**Crystals of space group I4/mmm that contain sulfur: formation energy, density, volume per atom and band gap**

The table contains 10 crystals of space group I4/mmm that contain sulfur together with their formation energy, density, volume per atom and band gap, which were calculated with r2SCAN in VASP 6.6.1.

```
crystal  formation energy (eV/atom)  density (g/cm³)  volume per atom (Å³)  band gap (eV)
MgCu2S2                       -0.49             4.61                 15.51          0.388
BeCu2S2                        0.24             4.60                 14.45          0.000
ZnSn4S5                       -0.46             4.69                 24.81          0.266
Ga2TeS2                       -0.03             5.57                 19.76          0.000
Ge3Te2S                        0.01             5.72                 24.44          0.000
SrCu2S2                       -1.07             5.19                 17.86          1.352
V2S5                          -0.41             2.15                 28.89          0.000
CaCu2S2                       -1.00             4.60                 16.71          1.366
BaCu2S2                       -1.12             5.71                 19.10          0.749
Sn4PbS5                       -0.45             5.58                 25.07          0.000
```

Along the series BeCu2S2 0.000 eV, MgCu2S2 0.388 eV, CaCu2S2 1.366 eV, SrCu2S2 1.352 eV, BaCu2S2 0.749 eV, in which one element moved down its group, the band gap did not follow a single direction. I found that a higher formation energy usually went together with a smaller band gap. An exception to this was CaCu2S2: its formation energy (-1.00 eV/atom) was higher than that of BaCu2S2 (-1.12 eV/atom), but its band gap (1.366 eV) was larger than that of BaCu2S2 (0.749 eV).